Computed band gap and surface energy of films that contain arsenic

Here are the calculated band gap and surface energy for 12 films that contain arsenic, obtained with PBE in VASP.

| crystal | crystal structure | film | band gap (eV) | surface energy (J/m²) |
|---|---|---|---|---|
| AlGaInAs3(010) | Imm2 | 10.4 Å | 0.8 | 0.56 |
| Ga5Sb2As3(010) | Cm | 4.2 Å | 1.2 | 0.38 |
| Al3Ga2Sb2As3(010) | Cm | 4.2 Å | 1.6 | 0.45 |
| AlInBAs3(11-20) | P3m1 | 7.9 Å | 0.8 | 0.27 |
| SrAg4As2(10-11) | R-3m | 11.8 Å | 0.0 | 0.86 |
| Al4SbAs3(010) | Cm | 6.2 Å | 0.2 | 0.67 |
| AlIn2SbAs2(11-20) | P3m1 | 8.7 Å | 1.0 | 0.36 |
| SrPd2As2(100) | P4/nmm | 9.0 Å | 0.0 | 0.70 |
| Al3SbAs2(010) | Imm2 | 6.3 Å | 0.0 | 0.71 |
| Mg2As2O7(110) | C2/m | 10.3 Å | 3.1 | 0.42 |
| AlAs(001) | rock salt | 8.0 Å | 0.0 | 0.47 |
| GaAlAs2(11-20) | R3m | 8.1 Å | 1.1 | 0.63 |

Of the crystals in the table, SrAg4As2(10-11) has the highest surface energy, 0.86 J/m², and AlInBAs3(11-20) the lowest surface energy, 0.27 J/m². The surface energy and the band gap mostly run opposite: where the surface energy is higher, the band gap tends to be smaller.

Not every pair follows the tendency. Al3Ga2Sb2As3(010) has a higher surface energy than AlInBAs3(11-20) (0.45 J/m² against 0.27 J/m²), yet its band gap of 1.6 eV is larger than the 0.8 eV of AlInBAs3(11-20). Likewise, the surface energy of Al4SbAs3(010) is higher than that of AlAs(001) (0.67 J/m² and 0.47 J/m²), yet its band gap is larger, with 0.2 eV for Al4SbAs3(010) and 0.0 eV for AlAs(001). The 3 crystals that contain indium have a mean surface energy of 0.40 J/m². For the others the mean is 0.59 J/m².